### Table of band gap and volume per atom for crystals that contain titanium

The table below lists the band gap and volume per atom of 15 crystals that contain titanium, which I calculated with PBEsol+U in Quantum ESPRESSO. The mean atomic mass in the table is not a result of the calculations but follows directly from the chemical formula.

```
crystal                    band gap (eV)  volume per atom (Å³)  mean atomic mass (u)
Sr2TiMnO6 (Fm-3m)                   0.96                 11.39                  37.4
PbTiO3 (cubic perovskite)           1.99                 12.13                  60.6
PbTiO3 (R3m)                        2.28                 12.32                  60.6
CaTiO3 (R3m)                        2.52                 11.55                  27.2
HfTiO4 (I-4m2)                      2.64                 12.69                  48.4
Ba2HfTiO6 (Fm-3m)                   2.73                 13.49                  59.7
BaSrHfTiO6 (F-43m)                  2.78                 13.16                  54.7
Sr2HfTiO6 (Fm-3m)                   2.83                 12.81                  49.8
Ba2TiSnO6 (Fm-3m)                   2.89                 13.33                  53.7
BaSrTiSnO6 (F-43m)                  3.10                 12.98                  48.8
Zr3TiO8 (P-43m)                     3.64                 10.74                  37.5
TiGeO4 (P321)                       3.78                 19.49                  30.7
TiSiO4 (F-43m)                      4.23                 20.55                  23.3
TiGeO4 (F-43m)                      4.51                 22.79                  30.7
TiZnF6 (R-3)                        5.10                 13.58                  28.4
```

Of the crystals in the table, TiZnF6 has the largest band gap (5.10 eV) and Sr2TiMnO6 the smallest (0.96 eV). Crystals with a larger volume per atom tend to have a larger band gap as well, although the trend is not without exceptions.

For HfTiO4 and Zr3TiO8, the trend is reversed: HfTiO4 has the larger volume per atom of the two (12.69 Å³ and 10.74 Å³), but the band gap of HfTiO4 (2.64 eV) is smaller than that of Zr3TiO8 (3.64 eV). Another exception concerns Ba2HfTiO6 and BaSrTiSnO6. Although the volume per atom of Ba2HfTiO6 is larger (13.49 Å³ compared with 12.98 Å³), its band gap (2.73 eV) is smaller than that of BaSrTiSnO6 (3.10 eV). Ba2TiSnO6 and TiZnF6 have nearly the same volume per atom (13.33 Å³ and 13.58 Å³), but clearly different band gaps (2.89 eV and 5.10 eV).